The density of states near the Fermi level and Fermi velocity of 9 crystals of two elements, calculated at the PBE level with Quantum ESPRESSO 7.5, are listed in the table. Prior to these calculations, all structures were relaxed with PBE+D3(BJ). The mean atomic mass is not a calculated result but follows directly from the chemical formula.

<table>
<tr><th>crystal</th><th>structure</th><th>mean atomic mass (u)</th><th>DOS within 0.2 eV of the Fermi level (states/eV per atom)</th><th>mean Fermi velocity (×10⁵ m/s)</th></tr>
<tr><td>GeC</td><td>rock salt</td><td>42.32</td><td>0.415</td><td>6.84</td></tr>
<tr><td>YCl</td><td>R-3m</td><td>62.18</td><td>1.605</td><td>0.87</td></tr>
<tr><td>InS</td><td>zinc blende</td><td>73.44</td><td>0.585</td><td>4.60</td></tr>
<tr><td>InS</td><td>NiAs type</td><td>73.44</td><td>0.320</td><td>7.31</td></tr>
<tr><td>NbSe2</td><td>CdI2 type</td><td>83.62</td><td>0.549</td><td>5.12</td></tr>
<tr><td>InSe</td><td>rock salt</td><td>96.90</td><td>0.493</td><td>8.51</td></tr>
<tr><td>AuSe</td><td>rock salt</td><td>137.97</td><td>0.469</td><td>10.77</td></tr>
<tr><td>AuSe</td><td>NiAs type</td><td>137.97</td><td>0.652</td><td>5.30</td></tr>
<tr><td>AuSe</td><td>wurtzite</td><td>137.97</td><td>0.717</td><td>4.86</td></tr>
</table>

As a general tendency, crystals whose Fermi velocity is higher have a lower density of states near the Fermi level. This tendency is not followed by InSe and GeC. Although the Fermi velocity of InSe is higher (8.51 ×10⁵ m/s against 6.84 ×10⁵ m/s), its density of states near the Fermi level of 0.493 states/eV per atom is higher than the 0.415 states/eV per atom of GeC. A similar exception is presented by AuSe (rock salt) and InS (NiAs type). For AuSe (rock salt), a higher Fermi velocity was calculated (10.77 ×10⁵ m/s, compared with 7.31 ×10⁵ m/s for InS (NiAs type)), but the density of states near the Fermi level obtained for AuSe (rock salt) (0.469 states/eV per atom) is higher than that of InS (NiAs type), which amounts to 0.320 states/eV per atom.